The band gaps of 14 crystals that contain aluminium were computed in VASP at the SCAN level and are listed here. All calculations use structures previously relaxed with PBE. No calculation enters the mean atomic mass, which the formula alone fixes.

```
crystal       structure  band gap (eV)  mean atomic mass (u)
AlInSbP            Pmm2           0.35                  73.6
Al2Ga3Sb2As3      I-4m2           0.36                  73.1
AlCuAg             I4mm           0.00                  66.1
AlInAsP            Pmm2           1.26                  61.9
Al3SbAs2           Imm2           1.35                  58.8
La2LuAlO6            Pm           4.14                  57.6
Al3Co2Ag             Cm           0.00                  51.1
LiAlSe2             R3m           1.18                  48.0
Al2Ga2SbN3         P3m1           0.00                  44.6
Y2AlGaO6             R3           3.97                  37.1
ZrAlN2            P-3m1           0.00                  36.6
Al3Ga3PN5          P3m1           0.00                  32.6
YAl3P2N2             Cm           1.09                  32.5
Al3GaO6             R-3           5.33                  24.7
```

Sorting by the mean atomic mass leaves the band gap without a clear pattern.